I ran r2SCAN calculations in VASP for 13 crystals that contain germanium. The table gives their volume per atom and effective electron mass.

```
crystal	structure	volume per atom (Å³)	electron mass (mₑ)
HfGeSO2	P4/mmm	16.6	0.18
Nb4Co4SiGe3	P-43m	15.0	0.26
ScTaGe2O6	Fm-3m	12.9	0.30
GeSnO3	Amm2	13.3	0.35
KGeI3	R3m	43.9	0.35
Ge2SnS4O2	P1	21.9	0.42
Y2SiGeO7	Cm	13.6	0.49
Si3GeO8	C2	14.4	0.58
HfGeO4	P6_3mc	25.1	0.70
ZrGeSn2Se4S4	C2	30.0	0.80
SrGe6N8	Imm2	13.6	0.89
TiGeSn2Se4S4	C2	28.6	0.89
Ti2NiPtGe2	P-4m2	16.2	0.94
```

Knowing the effective electron mass of a crystal here tells you little about its volume per atom.